### The calculated band gap and effective hole mass of a set of single layers

For each of 7 single layers, the table gives the band gap and effective hole mass, computed with PBEsol using the unnamed code.

```
crystal      band gap (eV)  hole mass (mₑ)
Sn2BiPCl2             0.38             0.1
Sn2SbPCl2             0.79             0.2
ZrSeS                 0.41             0.2
In2Bi2Te5Se           0.55             0.2
Sn2PNCl2              0.62             0.3
Sn3ICl5               2.21             1.8
PbTiO3                2.87             1.9
```

The band gap spans the range from 0.38 eV for Sn2BiPCl2 to 2.87 eV for PbTiO3. A larger band gap tends to go with a larger effective hole mass in this table.

The comparison of Sn2SbPCl2 with Sn2PNCl2 goes against the trend. With 0.79 eV to 0.62 eV, Sn2SbPCl2 has the larger band gap, but with 0.2 mₑ to 0.3 mₑ, its effective hole mass is the smaller of the two. A mean band gap of 0.60 eV for the 3 crystals that contain phosphorus compares with 1.51 eV for all the others.